### Calculated volume per atom, density, formation energy and minimum direct gap of crystals that contain tungsten

The table below lists the volume per atom, density, formation energy and minimum direct gap of 6 crystals that contain tungsten, all calculated with PBE in VASP.

| crystal | structure | volume per atom (Å³) | density (g/cm³) | formation energy (eV/atom) | minimum direct gap (eV) |
|---|---|---|---|---|---|
| Li2WSnO6 | R3 | 10.8 | 6.363 | −2.0245 | 2.9 |
| ScCuW2O8 | P2 | 11.7 | 7.117 | −2.1978 | 1.0 |
| InCuW2O8 | P2 | 12.1 | 7.737 | −1.7732 | 0.6 |
| TiWO5 | Pmm2 | 13.5 | 5.473 | −2.4179 | 0.5 |
| W3MoO12 | P4 | 14.2 | 6.145 | −2.1100 | 0.4 |
| WMoO6 | P2_1/m | 14.5 | 5.395 | −2.0581 | 0.2 |

In this set the volume per atom and the minimum direct gap put the crystals in exactly opposite orders. For the volume per atom, the extremes are WMoO6 (14.5 Å³) and Li2WSnO6 (10.8 Å³), the former being the largest and the latter the smallest.